# Computed density of states near the Fermi level and volume per atom for a set of crystals that contain hafnium

Listed below are the density of states near the Fermi level and volume per atom of 15 crystals that contain hafnium, as calculated using r2SCAN and the VASP code. The mean atomic mass was obtained from the formula and not from the calculations.

```
crystal      structure  DOS within 0.2 eV of the Fermi level (states/eV per atom)  mean atomic mass (u)  volume per atom (Å³)
HfNb2VN4          P2/m                                                      0.570                  58.9                10.609
ZrHfTi2NbN5       Imm2                                                      0.402                  52.8                10.751
Hf2TiNbN4        I-4m2                                                      0.410                  69.2                10.885
HfTaNbN3          P3m1                                                      0.402                  82.4                10.961
HfRuN2           P-3m1                                                      0.414                  76.9                11.045
HfMoC2           P-3m1                                                      0.285                  74.6                11.860
Hf2CN           P4/mmm                                                      0.203                  95.7                11.946
Zr3Hf2C5          R-3m                                                      0.127                  69.1                12.824
HfBe2           P6/mmm                                                      0.489                  65.5                13.034
Hf3B2           P4/mbm                                                      0.886                 111.4                14.488
HfTi2IrSi4          Pm                                                      0.456                  72.3                14.957
HfSi2             Fddd                                                      0.286                  78.2                15.963
HfRu         CsCl type                                                      0.175                 139.8                16.791
HfPd         CsCl type                                                      0.831                 142.5                18.050
Hf3Ga2          P4/mbm                                                      0.997                 135.0                19.025
```

The largest volume per atom in the table is that of Hf3Ga2, at 19.025 Å³, whereas HfNb2VN4, at 10.609 Å³, has the smallest. In general, a larger volume per atom is accompanied by a higher mean atomic mass. An exception is HfBe2: its volume per atom (13.034 Å³) is larger than that of HfTaNbN3 (10.961 Å³), yet its mean atomic mass (65.5 u) is lower than that of HfTaNbN3 (82.4 u). The 6 crystals that contain nitrogen have a mean volume per atom of 11.033 Å³, compared with 15.221 Å³ for the remainder.